With PBE in Quantum ESPRESSO, we calculate the surface energy and work function of 7 films with (10-10) faces that contain bismuth and list them below.

| crystal | crystal structure | film | surface energy (J/m²) | work function (eV) |
|---|---|---|---|---|
| NiBi(10-10) | NiAs type | 3.6 Å | 0.59 | 4.480 |
| GaInBiI(10-10) | P6_3mc | 8.8 Å | 0.14 | 4.442 |
| MnBi(10-10) | NiAs type | 7.5 Å | 0.62 | 4.327 |
| RhBi(10-10) | NiAs type | 7.2 Å | 0.76 | 4.201 |
| PdBi(10-10) | NiAs type | 11.2 Å | 0.65 | 4.199 |
| In2Bi(10-10) | P6_3/mmc | 9.5 Å | 0.32 | 3.890 |
| Li5Bi(10-10) | R32 | 7.6 Å | 0.37 | 2.957 |

We find the largest work function for NiBi(10-10), at 4.480 eV, and the smallest work function for Li5Bi(10-10), at 2.957 eV. The work function does not follow the surface energy in any clear way across these crystals.